The following table gives calculated values of formation energy, band gap and lattice parameter a for 8 crystals of space group P-3m1 that contain tellurium. The calculations were carried out in SIESTA at the vdW-DF-cx level. The mean atomic mass is included for comparison. It follows from the formula and is not an outcome of the calculations.

```
crystal   formation energy (eV/atom)  mean atomic mass (u)  band gap (eV)  a (Å)
Sc4GeTe7                      -1.053                  95.5          0.398  4.102
GeBi4Te7                      -0.223                 150.1          0.431  4.376
ZnPb2Te3                      -0.295                 143.8          0.000  4.394
ZnCd2Te3                      -0.218                 112.2          0.000  4.194
Ga2TeSe                       -0.440                  86.5          0.394  3.953
Bi2Te                         -0.097                 181.9          0.000  4.414
WTeSe                         -0.215                 130.1          0.590  3.425
ZnSn2Te3                      -0.261                 114.3          0.000  4.353
```

The mean atomic mass and the lattice parameter a broadly rise together: crystals whose mean atomic mass is higher usually also have a larger lattice parameter a. Not all crystals follow the trend, as WTeSe and Sc4GeTe7 show. The mean atomic mass is higher for WTeSe (130.1 u versus 95.5 u), but the lattice parameter a of WTeSe, 3.425 Å, is smaller than that of Sc4GeTe7, 4.102 Å. The lattice parameter a of Bi2Te, 4.414 Å, is the largest in the set, whereas that of WTeSe, 3.425 Å, is the smallest.